# Shear modulus, formation energy and elastic constant C11 for a set of crystals that contain copper

The following table summarises the shear modulus, formation energy and elastic constant C11 of 15 crystals that contain copper, each calculated with PET-OMAD-S as implemented in UPET 0.3.1.

```
crystal      structure  shear modulus (GPa)  formation energy (eV/atom)  C11 (GPa)
CuAgAu            I4mm                 39.2                        0.00     200.98
KYCu10          P6/mmm                 42.2                        0.04     142.56
TlCuTe2          I-42d                 15.5                       -0.07      56.29
YCuAsP          P4/nmm                 58.7                       -0.96     198.03
AlCu2Ag            R3m                 25.5                       -0.09     209.66
CdCu4S5            R3m                 17.1                       -0.25     105.14
HfTaCu2          P-6m2                 21.0                        0.24     152.16
TiAlCu2           P4mm                 35.9                       -0.21     151.00
Al2CuRu3         P-3m1                 89.3                       -0.24     364.04
CuIr3            P-6m2                151.1                        0.08     584.25
CuAg5Sn6           R-3                 15.1                        0.01      83.42
CdCu5           P6/mmm                 47.2                        0.09     185.71
TiCu            P4/nmm                 62.1                       -0.16     176.93
In3CuSb2Se2      P-4m2                 18.1                       -0.20      84.24
Al3CuPt           P3m1                 62.3                       -0.59     195.52
```

In this table, the formation energy and the shear modulus show no clear relation to each other. The formation energy is highest for HfTaCu2 (0.24 eV/atom) and lowest for YCuAsP (-0.96 eV/atom).